# Volume per atom, formation energy and minimum direct gap for a set of crystals of space group Cm

The table below gives the volume per atom, formation energy and minimum direct gap of 13 crystals of space group Cm. All values were calculated with PBEsol in VASP.

| crystal | volume per atom (Å³) | formation energy (eV/atom) | minimum direct gap (eV) |
|---|---|---|---|
| HfTi2Pb3O9 | 12.937 | -2.4918 | 2.5 |
| ScBiO3 | 13.767 | -2.3632 | 2.4 |
| Mg2GeSnO4 | 12.770 | -1.7905 | 2.2 |
| CaZn3O4 | 13.048 | -1.7973 | 1.3 |
| LaBi3O8 | 14.860 | -1.5412 | 1.2 |
| Pb4TeS3 | 33.508 | -0.3564 | 1.0 |
| InB5As6 | 15.621 | 0.1279 | 0.9 |
| Sc2In2BN5 | 12.033 | -0.7016 | 0.7 |
| Mg2Be4P3N | 12.586 | -0.5077 | 0.6 |
| Al2B4Sb2As3P | 17.760 | 0.0905 | 0.5 |
| Si7Sn | 21.582 | 0.0833 | 0.4 |
| Al6Sb3AsP2 | 25.082 | -0.2501 | 0.4 |
| YAl2Ga2InSb6 | 31.581 | -0.1161 | 0.3 |

- The minimum direct gap ranges from 0.3 eV for YAl2Ga2InSb6 to 2.5 eV for HfTi2Pb3O9.
- As a rule, the minimum direct gap is smaller where the formation energy is higher, though the rule is not strict.
- One exception is InB5As6. Its formation energy is higher than that of Al6Sb3AsP2 (0.1279 eV/atom against -0.2501 eV/atom), and still its minimum direct gap, at 0.9 eV, is larger than that of Al6Sb3AsP2, at 0.4 eV.
- Pb4TeS3 and Sc2In2BN5 form a further exception. Of the two, Pb4TeS3 has the higher formation energy, -0.3564 eV/atom versus -0.7016 eV/atom for Sc2In2BN5. Its minimum direct gap, however, is larger: 1.0 eV for Pb4TeS3 and 0.7 eV for Sc2In2BN5.
- With a formation energy of -1.7905 eV/atom for Mg2GeSnO4 and -1.7973 eV/atom for CaZn3O4, the two are almost equal in formation energy. Their minimum direct gap, however, differs clearly: 2.2 eV against 1.3 eV.
- Averaged over the 5 crystals that contain oxygen, the minimum direct gap is 1.9 eV. The remaining crystals give a mean of 0.6 eV.